Here are 12 crystals of space group R-3c that contain oxygen. The transverse speed of sound and elastic constant C11 in each row come from PBEsol calculations run in the unnamed code.

\begin{tabular}{lrr}
\hline
crystal & transverse speed of sound (km/s) & C11 (GPa) \\
\hline
Y2O3 & 3.509 & 270 \\
Ti2O3 & 4.374 & 354 \\
Ga2O3 & 3.866 & 384 \\
ScGaO3 & 3.872 & 310 \\
LiBiO3 & 2.976 & 207 \\
In2O3 & 2.953 & 282 \\
Al2O3 & 6.224 & 467 \\
NaBiO3 & 2.563 & 196 \\
Gd2O3 & 2.640 & 251 \\
Cs6Br3ClO & 1.318 & 20 \\
Zr3O2 & 3.891 & 345 \\
AlInO3 & 3.413 & 325 \\
\hline
\end{tabular}

The elastic constant C11 ranges from 20 GPa for Cs6Br3ClO up to 467 GPa for Al2O3. Crystals with a higher transverse speed of sound mostly have a higher elastic constant C11 too. Ga2O3 and Zr3O2 are one counterexample. The transverse speed of sound of Zr3O2 (3.891 km/s) is higher than that of Ga2O3 (3.866 km/s), but the elastic constant C11 of Zr3O2 (345 GPa) is lower than that of Ga2O3 (384 GPa).